Using VASP with PBEsol, we calculated the maximum atomic spin moment and maximum shift of a host atom of 12 rubidium vacancies. The table summarizes the values.

| crystal | crystal structure | defect | max. spin moment of an atom (μB) | max. shift of a host atom (Å) |
|---|---|---|---|---|
| RbVBr3 | P6_3/mmc | Rb vacancy, cell of 29 atoms | 2.47 | 0.070 |
| Rb2PtCl6 | Fm-3m | Rb vacancy, cell of 35 atoms | 0.10 | 0.049 |
| RbKRhF6 | F-43m | Rb vacancy, cell of 35 atoms | 0.82 | 0.070 |
| Rb2SnCl6 | Fm-3m | Rb vacancy, cell of 35 atoms | 0.03 | 0.067 |
| Rb3InS3 | C2/m | Rb vacancy (next to 6 S), cell of 27 atoms | 0.09 | 0.474 |
| CsRbSnBr6 | F-43m | Rb vacancy, cell of 35 atoms | 0.03 | 0.077 |
| Rb2PbCl6 | Fm-3m | Rb vacancy, cell of 35 atoms | 0.03 | 0.086 |
| RbC2N3 | Pbcm | Rb vacancy, cell of 23 atoms | 0.09 | 0.479 |
| RbNiCl3 | P6_3/mmc | Rb vacancy, cell of 29 atoms | 1.28 | 0.063 |
| RbH | rock salt | Rb vacancy, cell of 31 atoms | 0.04 | 0.208 |
| Rb2CaZnF6 | P4/mmm | Rb vacancy, cell of 29 atoms | 0.10 | 0.210 |
| Rb4MoS4 | P-43m | Rb vacancy, cell of 35 atoms | 1.24 | 0.531 |

In this table, the maximum atomic spin moment and the maximum shift of a host atom show no clear relation to each other.